### Calculation results for sulfur vacancies, defect formation energy, maximum shift of a host atom and outward shift of the neighbours

Calculations with PET-OMAD-S in UPET 0.3.1 gave the defect formation energy, maximum shift of a host atom and outward shift of the neighbours of 10 sulfur vacancies. These values are collected in the table.

```
crystal     crystal structure                                                                             defect  defect formation energy (eV)  max. shift of a host atom (Å)  mean outward shift of neighbours (Å)
Zn2Cd2SeS3               P3m1                                          S vacancy (site 2 of 3), cell of 31 atoms                           2.6                            0.5                                -0.273
ZnCd5Se3S3               P3m1                                          S vacancy (site 1 of 3), cell of 47 atoms                           2.7                            0.8                                -0.245
MgZn3S4                  P3m1  S vacancy (site 3 of 4), +1% biaxial strain in the (0001) plane, cell of 31 atoms                           3.8                            0.5                                -0.172
Zn3SeS2                C222_1                                          S vacancy (site 2 of 2), cell of 23 atoms                           3.6                            0.7                                -0.134
As4Se3S3                    –                                   S vacancy (site 2 of 3), sheet, cell of 29 atoms                           1.3                            0.4                                -0.115
PdPt3S4                  Fmmm                                                        S vacancy, cell of 23 atoms                           3.8                            0.2                                -0.108
SnPb5Se2S4               C2/m                                S vacancy (next to 4 Pb and 2 Sn), cell of 23 atoms                           2.1                            0.5                                -0.095
MgPb2Se2S               P-3m1                                                        S vacancy, cell of 23 atoms                           2.3                            0.2                                -0.095
Ge3TeSeS                 P3m1                                                        S vacancy, cell of 23 atoms                           2.0                            0.2                                -0.088
Pt3Se4S2                 C2/m                                                        S vacancy, cell of 26 atoms                           1.9                            0.1                                 0.011
```

Crystals with a larger maximum shift of a host atom mostly have a smaller outward shift of the neighbours. The S vacancy in Zn3SeS2 is an exception. Its maximum shift of a host atom is larger than that of the S vacancy in Zn2Cd2SeS3, 0.7 Å against 0.5 Å. Yet its outward shift of the neighbours is larger, -0.134 Å against -0.273 Å. The S vacancy in Pt3Se4S2 has the largest outward shift of the neighbours in the table, at 0.011 Å. The S vacancy in Zn2Cd2SeS3 has the smallest, at -0.273 Å.

Each defect is neutral. Its energy assumes that atoms go to or come from the pure elements.